# Calculated maximum gap near the Fermi level and maximum atomic spin moment of point defects in crystals that contain zinc

The following table summarizes the maximum gap near the Fermi level and maximum atomic spin moment calculated for 11 point defects in crystals that contain zinc, where every calculation used LDA in CP2K 2026.2. Structural relaxation preceded these calculations and was done with PBEsol.

```
crystal	crystal structure	defect	max. gap near the Fermi level (eV)	max. spin moment of an atom (μB)
MgZn4O5	C2/m	Ni-doped, cell of 30 atoms	0.823	1.481
ZnSiO3	Imm2	N-doped, cell of 30 atoms	1.720	0.736
ZnF2	P4_2/mnm	F interstitial, cell of 25 atoms	2.879	0.449
ZnSe	zinc blende	Ga-doped, cell of 32 atoms	0.846	0.279
ZnSnO3	R-3	Bi-doped, cell of 40 atoms	0.676	0.190
MgZnO2	R-3m	Zn vacancy, −1.5% biaxial strain in the (0001) plane, cell of 27 atoms	2.881	0.156
Zn2TeSe	R3m	Zn-on-Se antisite, cell of 28 atoms	0.534	0.000
MgZnCd2O4	P3m1	Zn vacancy, cell of 31 atoms	0.382	0.000
ZnS	P6_3mc	Zn vacancy (site 3 of 3), cell of 35 atoms	1.750	0.000
Mg5ZnO6	Cm	Mg vacancy (site 5 of 5), cell of 35 atoms	2.739	0.000
MgZn2CdS4	P3m1	Cd vacancy, +1.5% biaxial strain in the (0001) plane, cell of 31 atoms	1.612	0.000
```

Comparing the maximum atomic spin moment with the maximum gap near the Fermi level, we find no clear trend in this table.